Ionisation energy and minimum direct gap across films that contain aluminium

Using GPAW 26.7.0 with HSE06@PBE, the ionisation energy and minimum direct gap were calculated for 16 films that contain aluminium, and the results are collected below. The structures used here are those obtained from an earlier relaxation with PBEsol.

| crystal | crystal structure | film | ionisation energy (eV) | minimum direct gap (eV) |
|---|---|---|---|---|
| Al2BAs3(11-20) | P3m1 | 9.5 Å | 5.353 | 1.36 |
| AlSb(11-20) | wurtzite | 8.7 Å | 5.340 | 1.82 |
| Al2O3(11-20) | R-3 | 7.2 Å | 8.593 | 5.34 |
| Al3GaIn2N6(10-10) | – | 9 Å, In at the surface | 5.883 | 2.17 |
| AlIn2Sb3(11-20) | P3m1 | 6.8 Å | 4.981 | 0.97 |
| Al4GaP5(100) | I-4 | 13.0 Å | 5.958 | 1.69 |
| AlN(10-10) | wurtzite | 8.1 Å | 6.555 | 3.91 |
| AlAs(11-20) | wurtzite | 4.0 Å | 6.157 | 2.84 |
| KAlTe2(101) | I4/mcm | 8.0 Å | 5.189 | 2.89 |
| Al3AsP2(11-20) | P3m1 | 3.9 Å | 6.354 | 3.05 |
| TaAlO4(001) | C2/m | 12.3 Å | 8.122 | 5.96 |
| AlGa2As2P(010) | Imm2 | 17.8 Å | 5.524 | 2.12 |
| Al2AsP(11-20) | R3m | 7.9 Å | 5.963 | 2.29 |
| Al2BP3(100) | I-4m2 | 7.2 Å | 5.528 | 1.84 |
| Sr3AlN3(0001) | P6_3/m | 13.3 Å | 4.154 | 1.55 |
| Al3SbAs2(11-20) | P3m1 | 10.3 Å | 5.378 | 1.36 |

Among the crystals listed, TaAlO4(001) has the largest minimum direct gap (5.96 eV) and AlIn2Sb3(11-20) the smallest (0.97 eV). The table shows a tendency for minimum direct gap and ionisation energy to increase together: where the minimum direct gap is larger, the ionisation energy is mostly higher. The tendency does not hold for KAlTe2(101) compared with Al4GaP5(100). Although the minimum direct gap of KAlTe2(101) is larger, 2.89 eV as opposed to 1.69 eV, its ionisation energy of 5.189 eV is lower than the 5.958 eV of Al4GaP5(100). Of the crystals listed, 3 contain antimony. Their mean minimum direct gap is 1.38 eV, while that of the others is 2.85 eV.